**Table of density of states near the Fermi level, energy above the bulk and work function: single layers**

Here we compare 12 single layers by their density of states near the Fermi level, energy above the bulk and work function. The values are not measured but calculated, with PBE+D3(BJ) in GPAW.

<table>
<tr><th>crystal</th><th>DOS within 0.2 eV of the Fermi level (states/eV per atom)</th><th>energy above the bulk (J/m²)</th><th>work function (eV)</th></tr>
<tr><td>YCl</td><td>1.6</td><td>0.23</td><td>4.77</td></tr>
<tr><td>Mn2FeO6</td><td>0.5</td><td>0.24</td><td>7.18</td></tr>
<tr><td>Ni3CuI8</td><td>0.5</td><td>0.31</td><td>5.25</td></tr>
<tr><td>ZrTiSn2Se8</td><td>0.2</td><td>0.41</td><td>5.67</td></tr>
<tr><td>Hf2VS6</td><td>0.5</td><td>0.44</td><td>5.91</td></tr>
<tr><td>TaNbO4</td><td>0.5</td><td>0.45</td><td>6.86</td></tr>
<tr><td>Nb2NiS5</td><td>0.2</td><td>0.47</td><td>5.58</td></tr>
<tr><td>NbWO4</td><td>0.3</td><td>0.47</td><td>7.18</td></tr>
<tr><td>ZrMoTe2Se2</td><td>0.4</td><td>0.49</td><td>4.77</td></tr>
<tr><td>Ta2NiSe5</td><td>0.2</td><td>0.50</td><td>4.91</td></tr>
<tr><td>Zr3TaSe8</td><td>0.3</td><td>0.50</td><td>5.04</td></tr>
<tr><td>In2BiSb</td><td>0.2</td><td>0.85</td><td>4.44</td></tr>
</table>

No crystal in the table exceeds In2BiSb in energy above the bulk, which reaches 0.85 J/m² there, and none falls below YCl, at 0.23 J/m². There is a tendency for density of states near the Fermi level and energy above the bulk to run in opposite directions: a higher density of states near the Fermi level generally comes with a lower energy above the bulk. Not every pair fits, however. For ZrMoTe2Se2 and ZrTiSn2Se8 the density of states near the Fermi level is 0.4 states/eV per atom and 0.2 states/eV per atom, and the energy above the bulk is 0.49 J/m² and 0.41 J/m², so the higher density of states near the Fermi level here goes with the higher energy above the bulk. The comparison of Zr3TaSe8 with Nb2NiS5 provides a further case. For Zr3TaSe8 the density of states near the Fermi level is 0.3 states/eV per atom, which is higher than the 0.2 states/eV per atom found for Nb2NiS5, and yet the energy above the bulk of Zr3TaSe8, at 0.50 J/m², is higher than that of Nb2NiS5, at 0.47 J/m².